### Comparison of point defects in crystals that contain oxygen by outward shift of the neighbours and maximum atomic spin moment

Calculated values of outward shift of the neighbours and maximum atomic spin moment for 10 point defects in crystals that contain oxygen are collected in the table. All calculations used LDA and were run in Quantum ESPRESSO 7.5.

| crystal | crystal structure | defect | mean outward shift of neighbours (Å) | max. spin moment of an atom (μB) |
|---|---|---|---|---|
| NaLiNb2O6 | R3 | Li vacancy, cell of 39 atoms | 0.11 | 0.077 |
| CaMg3O8 | R-3 | Mg vacancy, cell of 23 atoms | 0.14 | 0.243 |
| Na3ClO | Pm-3m | Na vacancy, cell of 34 atoms | 0.06 | 0.281 |
| ZrO2 | P4_2/nmc | Zr vacancy, cell of 23 atoms | 0.10 | 0.550 |
| BaAu2O4 | I4_1/a | Au vacancy, cell of 27 atoms | 0.16 | 0.378 |
| La2AlGaO6 | C2/m | Ga vacancy, cell of 39 atoms | 0.08 | 0.238 |
| TiVO3 | R3c | Ti-on-V antisite, cell of 40 atoms | 0.00 | 1.101 |
| La2Si3O9 | P6_3/m | La vacancy, cell of 27 atoms | 0.25 | 0.345 |
| Sr2TiMnO6 | I4/m | Ti vacancy, cell of 39 atoms | 0.14 | 1.665 |
| AgTcO4 | I4_1/a | Ag vacancy, cell of 23 atoms | 0.06 | 0.188 |

Among these crystals, the outward shift of the neighbours is largest for the La vacancy in La2Si3O9 (0.25 Å) and smallest for the Ti-on-V antisite in TiVO3 (0.00 Å). No consistent trend links the maximum atomic spin moment to the outward shift of the neighbours here.